The table lists the mean nearest-neighbour distance and surface energy of 6 films that contain phosphorus, which we calculate with PET-OMat-S in UPET 0.3.1.

```
crystal         crystal structure    film  mean nearest-neighbour distance (Å)  surface energy (J/m²)
MnP(100)                     Pnma   5.2 Å                                2.294                   2.28
AlP(11-20)               wurtzite  11.7 Å                                2.349                   0.80
GaSbP2(010)                  Ima2   9.6 Å                                2.413                   0.28
AlInAsP(11-20)                R3m   6.2 Å                                2.449                   0.58
Al2SbP(11-20)                P3m1  18.4 Å                                2.449                   0.41
TaNbP2(010)                    Pc   9.4 Å                                2.488                   2.23
```

For these crystals, the surface energy tells us little about the mean nearest-neighbour distance: the two show no clear relation. The mean nearest-neighbour distance ranges from 2.294 Å for MnP(100) to 2.488 Å for TaNbP2(010).